Films that contain tin: work function and density of states near the Fermi level

Each row of the table is one of 18 films that contain tin. The columns give the work function and density of states near the Fermi level from r2SCAN calculations. The unnamed code was used for all of them. The geometries come from an earlier relaxation with PBEsol.

<table>
<tr><th>crystal</th><th>crystal structure</th><th>film</th><th>work function (eV)</th><th>DOS within 0.2 eV of the Fermi level (states/eV per atom)</th></tr>
<tr><td>Sn4As3(10-11)</td><td>R-3m</td><td>7.0 Å</td><td>4.45</td><td>0.28</td></tr>
<tr><td>Si4Ge3SnC2(010)</td><td>Cm</td><td>5.5 Å</td><td>5.00</td><td>0.33</td></tr>
<tr><td>AuSn2Sb2(010)</td><td>Aea2</td><td>19.7 Å</td><td>4.27</td><td>0.36</td></tr>
<tr><td>Cu2AgSn(100)</td><td>Pmn2_1</td><td>6.7 Å</td><td>4.61</td><td>0.37</td></tr>
<tr><td>Ni3Sn2Sb2(001)</td><td>C2/m</td><td>10.2 Å</td><td>4.48</td><td>0.41</td></tr>
<tr><td>PtSn4(110)</td><td>Ccce</td><td>11.2 Å</td><td>4.22</td><td>0.41</td></tr>
<tr><td>CuAgSn(001)</td><td>I4/mmm</td><td>13.3 Å</td><td>4.56</td><td>0.43</td></tr>
<tr><td>SnSb(100)</td><td>I-4m2</td><td>5.9 Å</td><td>3.91</td><td>0.45</td></tr>
<tr><td>Cu3AuSn4(010)</td><td>C2/m</td><td>6.3 Å</td><td>4.43</td><td>0.46</td></tr>
<tr><td>InAgSn(010)</td><td>Amm2</td><td>5.2 Å</td><td>4.10</td><td>0.46</td></tr>
<tr><td>PdPtSn8(100)</td><td>C222</td><td>12.9 Å</td><td>4.33</td><td>0.49</td></tr>
<tr><td>Ni3Sn4(001)</td><td>C2/m</td><td>15.0 Å</td><td>4.38</td><td>0.52</td></tr>
<tr><td>CuAu5Sn6(10-10)</td><td>P-3m1</td><td>7.5 Å</td><td>4.34</td><td>0.54</td></tr>
<tr><td>CoCu2Au3Sn6(10-10)</td><td>P-3m1</td><td>3.6 Å</td><td>4.56</td><td>0.56</td></tr>
<tr><td>MnNi2Sn(110)</td><td>Heusler</td><td>8.4 Å</td><td>4.47</td><td>0.57</td></tr>
<tr><td>NbSn2(010)</td><td>Fddd</td><td>9.8 Å</td><td>3.94</td><td>0.62</td></tr>
<tr><td>Ni3Sn2(100)</td><td>Pnma</td><td>14.1 Å</td><td>4.59</td><td>0.67</td></tr>
<tr><td>Rh2Sn(010)</td><td>Pnma</td><td>6.3 Å</td><td>4.60</td><td>0.92</td></tr>
</table>

The density of states near the Fermi level is highest for Rh2Sn(010) (0.92 states/eV per atom). It is lowest for Sn4As3(10-11) (0.28 states/eV per atom). The work function does not follow the density of states near the Fermi level in any clear way. Neither rises nor falls with the other.